Lattice parameter a and density across crystals of space group P-4m2 that contain arsenic

For 7 crystals of space group P-4m2 that contain arsenic, we calculated the lattice parameter a and density. The calculations used TPSS and were carried out in VASP. The mean atomic mass comes from the formula alone, not from the calculations.

| crystal | a (Å) | density (g/cm³) | mean atomic mass (u) |
|---|---|---|---|
| In2SbAs | 4.51 | 5.45 | 106.6 |
| GaInAs2 | 4.19 | 5.30 | 83.6 |
| Ga2SbAs | 4.21 | 5.30 | 84.0 |
| In2AsP | 4.28 | 5.02 | 83.9 |
| AlInSbAs | 4.36 | 4.80 | 84.6 |
| GaAlAs2 | 4.04 | 4.40 | 61.6 |
| Al2SbAs | 4.21 | 3.93 | 62.7 |

At the top of the lattice parameter a scale sits In2SbAs, with 4.51 Å. At the bottom sits GaAlAs2, with 4.04 Å. The mean atomic mass and the lattice parameter a mostly move together. A higher mean atomic mass usually comes with a larger lattice parameter a. The tendency does not hold for GaInAs2 and Al2SbAs. Of the two, GaInAs2 has the higher mean atomic mass, at 83.6 u compared with 62.7 u. But its lattice parameter a of 4.19 Å is smaller than the 4.21 Å of Al2SbAs. Among the crystals, 3 contain gallium. Their mean lattice parameter a is 4.15 Å, compared with 4.34 Å for the others.